# Effective hole mass, volume per atom and effective electron mass in crystals of four elements

The table lists the effective hole mass, volume per atom and effective electron mass of 9 crystals of four elements, calculated with vdW-DF3-opt1 in Quantum ESPRESSO 7.5.

| crystal | structure | hole mass (mₑ) | volume per atom (Å³) | electron mass (mₑ) |
|---|---|---|---|---|
| MgAg2GeSe4 | I-4 | 0.19 | 25.19 | 0.07 |
| Al2GaAg3Se6 | C2 | 0.15 | 24.41 | 0.06 |
| Ga4SiGeSe2 | I-4 | 0.11 | 23.33 | 0.04 |
| Ba3ZrSn2O9 | P-3m1 | 1.12 | 14.37 | 0.32 |
| SrPtTeO6 | P312 | 2.43 | 14.19 | 0.73 |
| AlB2SbP2 | P3m1 | 0.29 | 16.84 | 0.38 |
| Be2SiSnP4 | I-4 | 0.26 | 18.15 | 0.32 |
| Ba3HfSn2O9 | P-3m1 | 1.10 | 14.26 | 0.29 |
| AlGaIn2O6 | P-6m2 | 1.81 | 11.30 | 0.23 |

In general, the volume per atom is smaller where the effective hole mass is larger. Although MgAg2GeSe4 has a larger effective hole mass than Ga4SiGeSe2 (0.19 mₑ and 0.11 mₑ), its volume per atom of 25.19 Å³ is larger than the 23.33 Å³ of Ga4SiGeSe2. Averaged over the 3 crystals that contain selenium, the volume per atom is 24.31 Å³. Over the other crystals it is 14.85 Å³.

Whether each of these crystals can be prepared is not determined by such calculations. Some are known only as theoretical structures.